None of the numbers below were measured. The formation energy, volume per atom and density of these 7 crystals that contain copper were calculated with SevenNet-0 in SevenNet 0.13.0. Mean atomic masses need no calculations of this kind, since the formula fixes them.

| crystal | mean atomic mass (u) | formation energy (eV/atom) | volume per atom (Å³) | density (g/cm³) |
|---|---|---|---|---|
| NdCuO3 (cubic perovskite) | 51.16 | −1.92 | 11.3 | 7.536 |
| CuBiC2O6 (R-3) | 39.25 | −1.20 | 11.6 | 5.606 |
| InCuSnO4 (Imma) | 51.58 | −1.21 | 13.3 | 6.429 |
| Al2CuPtRu2 (P4/mmm) | 85.79 | −0.46 | 13.8 | 10.307 |
| Ti2Al2NiCu2Pt (P-4m2) | 66.32 | −0.61 | 13.8 | 7.957 |
| CuMo3 (R-3m) | 87.85 | 0.20 | 14.9 | 9.758 |
| Mn3Cu3Sb2P (P3m1) | 69.99 | 0.11 | 17.7 | 6.582 |

There is a clear tendency here for a higher formation energy to come with a larger volume per atom. Not every crystal fits. CuBiC2O6 has a formation energy of −1.20 eV/atom and InCuSnO4 one of −1.21 eV/atom, so the formation energy of CuBiC2O6 is higher. Yet the volume per atom of CuBiC2O6 is smaller: 11.6 Å³ against 13.3 Å³.

On average, the volume per atom is 12.1 Å³ for the 3 crystals that contain oxygen and 15.1 Å³ for the others. Of all the crystals here, Mn3Cu3Sb2P has the largest volume per atom (17.7 Å³) and NdCuO3 the smallest (11.3 Å³).